## Crystals of space group R-3m, computed density and Fermi velocity

This table holds calculated density and Fermi velocity for 18 crystals of space group R-3m. The calculations used LDA as implemented in SIESTA 5.4.2.

```
crystal  density (g/cm³)  mean Fermi velocity (×10⁵ m/s)
AuPt                20.7                            6.58
RhIr                18.1                            6.35
CoPtO2              12.1                            6.11
TlBi                11.7                           10.06
TaNbC2              11.4                            7.58
TiTaC2              10.2                            6.82
Mo2N                 9.8                            4.21
CoCu3                9.8                            4.08
TaTe2                9.4                            4.98
NbCu                 9.0                            5.49
Cd2NF                7.8                            2.47
Zr2SeN               7.4                            5.16
BaZrN2               6.9                            3.04
CoNiO2               6.9                            2.02
TiNbC2               6.6                            6.20
NbAl                 6.0                            5.05
CdGeN2               5.7                            2.73
ZrCl                 5.0                            2.23
```

In most cases, the density is higher where the Fermi velocity is higher. Compare TiNbC2 and CoCu3: Fermi velocity 6.20 ×10⁵ m/s against 4.08 ×10⁵ m/s, density 6.6 g/cm³ against 9.8 g/cm³. Despite the higher Fermi velocity, TiNbC2 has the lower density. The highest density belongs to AuPt, at 20.7 g/cm³. The lowest density belongs to ZrCl, at 5.0 g/cm³. The mean density is 6.4 g/cm³ among the 3 crystals that contain zirconium and 10.3 g/cm³ among the others.